# Crystals of the NiAs type: calculated lattice parameters a

We calculated the lattice parameters a of 13 crystals of the NiAs type with LDA in GPAW 26.7.0. The results are collected in the table. Unlike the other columns, the mean atomic mass requires no calculation beyond the formula.

| crystal | a (Å) | mean atomic mass (u) |
|---|---|---|
| NbP | 3.2553 | 62 |
| ZrN | 3.1333 | 53 |
| AlAg | 2.8951 | 67 |
| BS | 2.9811 | 21 |
| AlN | 2.8171 | 20 |
| GaTe | 3.9832 | 99 |
| TiSb | 3.9324 | 85 |
| AlRh | 2.8388 | 65 |
| MgO | 2.8941 | 20 |
| PdGe | 3.7253 | 90 |
| NiTe | 3.9256 | 93 |
| GaS | 3.5265 | 51 |
| GaBi | 3.9840 | 139 |

In general, the mean atomic mass is higher where the lattice parameter a is larger. GaS does not follow this tendency: its lattice parameter a is larger than that of AlAg (3.5265 Å compared with 2.8951 Å), yet its mean atomic mass is lower (51 u compared with 67 u).

The same holds for BS relative to AlRh: the lattice parameter a is larger for BS (2.9811 Å vs. 2.8388 Å), whereas the mean atomic mass is lower (21 u vs. 65 u). Among these crystals, the lattice parameter a is largest for GaBi, at 3.9840 Å, and smallest for AlN, at 2.8171 Å. The mean lattice parameter a is 2.8503 Å for the 3 crystals that contain aluminium and 3.5341 Å for all others.